# Calculated surface energy, electron affinity and ionisation energy of films with (11-20) faces that contain phosphorus

Listed below are the calculated surface energy, electron affinity and ionisation energy of 9 films with (11-20) faces that contain phosphorus. The calculations were done with r2SCAN in GPAW 26.7.0.

\begin{tabular}{lrrrrr}
\hline
crystal & crystal structure & film & surface energy (J/m²) & electron affinity (eV) & ionisation energy (eV) \\
\hline
Ba2PCl(11-20) & R-3m & 6.9 Å & 0.687 & 2.1 & 2.91 \\
Ba2TlPCl2(11-20) & P-6m2 & 4.4 Å & 0.360 & 2.3 & 2.99 \\
Al4PN3(11-20) & P3m1 & 8.2 Å & 0.995 & 3.2 & 4.60 \\
CaCd2P2(11-20) & P-3m1 & 4.3 Å & 0.778 & 3.4 & 4.80 \\
Mg2PCl(11-20) & P-6m2 & 6.7 Å & 0.366 & 2.9 & 5.01 \\
InBP2(11-20) & P3m1 & 5.4 Å & 0.313 & 5.1 & 5.12 \\
AlTlAsP(11-20) & P3m1 & 8.2 Å & 0.447 & 4.1 & 5.36 \\
Al2InBP4(11-20) & P3m1 & 7.5 Å & 0.460 & 3.9 & 5.45 \\
AlP(11-20) & wurtzite & 15.4 Å & 0.940 & 3.7 & 5.94 \\
\hline
\end{tabular}

The largest electron affinity in the table belongs to InBP2(11-20), with 5.1 eV, and the smallest electron affinity to Ba2PCl(11-20), with 2.1 eV. In most cases, a larger electron affinity goes together with a higher ionisation energy. The trend does not hold for InBP2(11-20) and AlP(11-20). Although InBP2(11-20) has the larger electron affinity of the two (5.1 eV against 3.7 eV), its ionisation energy is lower than that of AlP(11-20) (5.12 eV against 5.94 eV). Averaged over the 3 crystals that contain chlorine, the electron affinity is 2.4 eV. For the others, the mean is 3.9 eV.